Point defects in crystals that contain titanium, calculated density of states near the Fermi level, distance to the site's neighbours and change in volume per atom

This page collects calculated density of states near the Fermi level, distance to the site's neighbours and change in volume per atom for 18 point defects in crystals that contain titanium. The calculations used HSE06 in the unnamed plane-wave code.

```json
[
  {"crystal": "Ti2GaN", "crystal structure": "P6_3/mmc", "defect": "12.5% C", "DOS within 0.4 eV of the Fermi level (states/eV per atom)": 0.308, "mean distance to neighbours (Å)": 2.08, "change in volume (%)": 0.67},
  {"crystal": "Ti2O", "crystal structure": "CdI2 type", "defect": "11.1% N", "DOS within 0.4 eV of the Fermi level (states/eV per atom)": 0.237, "mean distance to neighbours (Å)": 2.09, "change in volume (%)": 0.13},
  {"crystal": "Ti2N", "crystal structure": "I4_1/amd", "defect": "S-doped, cell of 30 atoms", "DOS within 0.4 eV of the Fermi level (states/eV per atom)": 0.321, "mean distance to neighbours (Å)": 2.23, "change in volume (%)": 3.41},
  {"crystal": "Ba3TiTa2O9", "crystal structure": "P-3m1", "defect": "S-doped, cell of 45 atoms", "DOS within 0.4 eV of the Fermi level (states/eV per atom)": 0.214, "mean distance to neighbours (Å)": 2.33, "change in volume (%)": 2.62},
  {"crystal": "HfTi4N4", "crystal structure": "I4/m", "defect": "Pb-doped, cell of 36 atoms", "DOS within 0.4 eV of the Fermi level (states/eV per atom)": 0.337, "mean distance to neighbours (Å)": 2.39, "change in volume (%)": 2.80},
  {"crystal": "TiS", "crystal structure": "NiAs type", "defect": "Se-doped, cell of 36 atoms", "DOS within 0.4 eV of the Fermi level (states/eV per atom)": 0.376, "mean distance to neighbours (Å)": 2.54, "change in volume (%)": 0.90},
  {"crystal": "Ti2GaC", "crystal structure": "P6_3/mmc", "defect": "25% Si", "DOS within 0.4 eV of the Fermi level (states/eV per atom)": 0.363, "mean distance to neighbours (Å)": 2.70, "change in volume (%)": 4.76},
  {"crystal": "TiIr3", "crystal structure": "Cu3Au type", "defect": "Ta-doped, cell of 32 atoms", "DOS within 0.4 eV of the Fermi level (states/eV per atom)": 0.488, "mean distance to neighbours (Å)": 2.73, "change in volume (%)": 0.52},
  {"crystal": "TiPd3", "crystal structure": "P6_3/mmc", "defect": "2.78% Au", "DOS within 0.4 eV of the Fermi level (states/eV per atom)": 0.305, "mean distance to neighbours (Å)": 2.78, "change in volume (%)": 0.45},
  {"crystal": "TiCo2", "crystal structure": "cubic Laves", "defect": "Hf-doped, cell of 24 atoms", "DOS within 0.4 eV of the Fermi level (states/eV per atom)": 0.893, "mean distance to neighbours (Å)": 2.80, "change in volume (%)": 1.52},
  {"crystal": "TiAl3", "crystal structure": "Cu3Au type", "defect": "Nb-doped, cell of 32 atoms", "DOS within 0.4 eV of the Fermi level (states/eV per atom)": 0.447, "mean distance to neighbours (Å)": 2.82, "change in volume (%)": 0.18},
  {"crystal": "Ti5Sn3", "crystal structure": "P6_3/mcm", "defect": "Al-doped, cell of 32 atoms", "DOS within 0.4 eV of the Fermi level (states/eV per atom)": 0.503, "mean distance to neighbours (Å)": 2.83, "change in volume (%)": -0.87},
  {"crystal": "TiTaAl2", "crystal structure": "P4/mmm", "defect": "Ga-doped, cell of 32 atoms", "DOS within 0.4 eV of the Fermi level (states/eV per atom)": 0.440, "mean distance to neighbours (Å)": 2.84, "change in volume (%)": -0.16},
  {"crystal": "TiCr2", "crystal structure": "cubic Laves", "defect": "Nb-doped, cell of 24 atoms", "DOS within 0.4 eV of the Fermi level (states/eV per atom)": 0.383, "mean distance to neighbours (Å)": 2.86, "change in volume (%)": 0.49},
  {"crystal": "Ti", "crystal structure": "hcp", "defect": "Rh-doped, cell of 36 atoms", "DOS within 0.4 eV of the Fermi level (states/eV per atom)": 0.733, "mean distance to neighbours (Å)": 2.87, "change in volume (%)": -0.89},
  {"crystal": "Ti3Pd5", "crystal structure": "P4/mmm", "defect": "Zr-doped, cell of 32 atoms", "DOS within 0.4 eV of the Fermi level (states/eV per atom)": 0.462, "mean distance to neighbours (Å)": 2.96, "change in volume (%)": 1.23},
  {"crystal": "Ti3In", "crystal structure": "P6_3/mmc", "defect": "Hf-doped, cell of 24 atoms", "DOS within 0.4 eV of the Fermi level (states/eV per atom)": 0.666, "mean distance to neighbours (Å)": 2.98, "change in volume (%)": 1.35},
  {"crystal": "Ti2Sn", "crystal structure": "P6_3/mmc", "defect": "Zr-doped, cell of 36 atoms", "DOS within 0.4 eV of the Fermi level (states/eV per atom)": 0.431, "mean distance to neighbours (Å)": 3.05, "change in volume (%)": 0.90}
]
```

The density of states near the Fermi level ranges from 0.214 states/eV per atom for S-doped Ba3TiTa2O9 to 0.893 states/eV per atom for Hf-doped TiCo2. The distance to the site's neighbours tends to follow the density of states near the Fermi level. Higher values of one mostly come with higher values of the other. An example against the trend: Hf-doped TiCo2 has a density of states near the Fermi level of 0.893 states/eV per atom, Zr-doped Ti2Sn one of 0.431 states/eV per atom. The distance to the site's neighbours of Hf-doped TiCo2 is 2.80 Å, which is smaller than 3.05 Å for Zr-doped Ti2Sn. Compare Ti2GaN with 12.5% C and TiPd3 with 2.78% Au. The density of states near the Fermi level is almost equal (0.308 states/eV per atom and 0.305 states/eV per atom). The distance to the site's neighbours is clearly different (2.08 Å and 2.78 Å).